Crystals of the Cu3Au type that contain silver compared by minimum optical phonon frequency and lattice parameter a

Each row gives the calculated minimum optical phonon frequency and lattice parameter a of one of 10 crystals of the Cu3Au type that contain silver (r2SCAN, VASP).

```json
[
  {"crystal": "InAg3", "min. optical phonon at Γ (cm⁻¹)": 90, "a (Å)": 4.19},
  {"crystal": "Zr3Ag", "min. optical phonon at Γ (cm⁻¹)": 102, "a (Å)": 4.40},
  {"crystal": "Ag3Au", "min. optical phonon at Γ (cm⁻¹)": 96, "a (Å)": 4.11},
  {"crystal": "Cu3Ag", "min. optical phonon at Γ (cm⁻¹)": 134, "a (Å)": 3.73},
  {"crystal": "Ag3Hg", "min. optical phonon at Γ (cm⁻¹)": 79, "a (Å)": 4.19},
  {"crystal": "TaAg3", "min. optical phonon at Γ (cm⁻¹)": 65, "a (Å)": 4.13},
  {"crystal": "Ag3Pt", "min. optical phonon at Γ (cm⁻¹)": 111, "a (Å)": 4.05},
  {"crystal": "Ti3Ag", "min. optical phonon at Γ (cm⁻¹)": 158, "a (Å)": 4.08},
  {"crystal": "AgAu3", "min. optical phonon at Γ (cm⁻¹)": 83, "a (Å)": 4.12},
  {"crystal": "AgPt3", "min. optical phonon at Γ (cm⁻¹)": 121, "a (Å)": 3.97}
]
```

The lattice parameter a is largest for Zr3Ag, at 4.40 Å, and smallest for Cu3Ag, at 3.73 Å. Crystals with a higher minimum optical phonon frequency mostly have a smaller lattice parameter a. Compare Zr3Ag and TaAg3: the minimum optical phonon frequency is 102 cm⁻¹ against 65 cm⁻¹, so higher for Zr3Ag, but the lattice parameter a of Zr3Ag, 4.40 Å, is larger than the 4.13 Å of TaAg3.